The table lists 8 ruthenium vacancies with their density of states near the Fermi level and defect formation energy. All values were calculated with r2SCAN in GPAW.

```json
[
  {"crystal": "RuReB4", "crystal structure": "P-6m2", "defect": "Ru vacancy, cell of 23 atoms", "DOS within 0.4 eV of the Fermi level (states/eV per atom)": 0.3, "defect formation energy (eV)": 4.1},
  {"crystal": "RuB2", "crystal structure": "Pmmn", "defect": "Ru vacancy, cell of 23 atoms", "DOS within 0.4 eV of the Fermi level (states/eV per atom)": 0.2, "defect formation energy (eV)": 3.4},
  {"crystal": "Ru2B3", "crystal structure": "P6_3/mmc", "defect": "Ru vacancy, cell of 39 atoms", "DOS within 0.4 eV of the Fermi level (states/eV per atom)": 0.2, "defect formation energy (eV)": 3.1},
  {"crystal": "IrRu5", "crystal structure": "R32", "defect": "Ru vacancy (next to 3 Ir and 9 Ru), cell of 23 atoms", "DOS within 0.4 eV of the Fermi level (states/eV per atom)": 0.9, "defect formation energy (eV)": 2.6},
  {"crystal": "Al6Cu2Ru", "crystal structure": "P-3m1", "defect": "Ru vacancy, cell of 35 atoms", "DOS within 0.4 eV of the Fermi level (states/eV per atom)": 0.3, "defect formation energy (eV)": 1.5},
  {"crystal": "Ru5Si3", "crystal structure": "Pbam", "defect": "Ru vacancy (next to 8 Ru and 6 Si), cell of 31 atoms", "DOS within 0.4 eV of the Fermi level (states/eV per atom)": 0.7, "defect formation energy (eV)": 1.3},
  {"crystal": "RuC2", "crystal structure": "Pmmn", "defect": "Ru vacancy, cell of 23 atoms", "DOS within 0.4 eV of the Fermi level (states/eV per atom)": 0.5, "defect formation energy (eV)": 0.4},
  {"crystal": "AlAgRhRu", "crystal structure": "F-43m", "defect": "Ru vacancy, cell of 31 atoms", "DOS within 0.4 eV of the Fermi level (states/eV per atom)": 1.0, "defect formation energy (eV)": -0.6}
]
```

In most cases, the crystal with the higher defect formation energy has the lower density of states near the Fermi level. Some pairs break this pattern. The Ru vacancy in RuReB4 and the Ru vacancy in Ru2B3 form an exception. The defect formation energy of the Ru vacancy in RuReB4 is 4.1 eV, against 3.1 eV for the Ru vacancy in Ru2B3. The density of states near the Fermi level of the Ru vacancy in RuReB4 is 0.3 states/eV per atom, which is higher than the 0.2 states/eV per atom of the Ru vacancy in Ru2B3. Likewise, the Ru vacancy in IrRu5 runs against the tendency when compared with the Ru vacancy in RuC2. Its defect formation energy of 2.6 eV is higher than the 0.4 eV of the Ru vacancy in RuC2. Its density of states near the Fermi level of 0.9 states/eV per atom is higher than the 0.5 states/eV per atom of the Ru vacancy in RuC2. A mean defect formation energy of 3.5 eV holds for the 3 crystals that contain boron. The remaining crystals give a mean of 1.0 eV. Only neutral defects are considered. Their energies assume exchange of atoms with the pure elements.